### Results for crystals of space group R3m: mean nearest-neighbour distance and density of states near the Fermi level

Each row is one of 9 crystals of space group R3m. The columns hold the mean nearest-neighbour distance and density of states near the Fermi level. We calculated them in VASP with PBEsol.

| crystal | mean nearest-neighbour distance (Å) | DOS within 0.2 eV of the Fermi level (states/eV per atom) |
|---|---|---|
| MgAu2Sn2Pb | 2.796 | 0.418 |
| Sn2C3 | 1.938 | 0.153 |
| AuSbTeSe | 2.837 | 0.332 |
| Ta3GeSnC3 | 2.133 | 0.518 |
| SrAg4BiSb | 2.902 | 0.192 |
| Ti3Nb2CN4 | 2.136 | 0.364 |
| Mg2SeSO2 | 1.938 | 0.240 |
| Co3Sn2SeS | 2.300 | 0.518 |
| Hf2Ti2CN3 | 2.176 | 0.344 |

Ta3GeSnC3 (2.133 Å) and Ti3Nb2CN4 (2.136 Å) are nearly level in the mean nearest-neighbour distance. In the density of states near the Fermi level they are clearly apart, at 0.518 states/eV per atom and 0.364 states/eV per atom. The mean nearest-neighbour distance and the density of states near the Fermi level do not follow each other in any clear way in this set.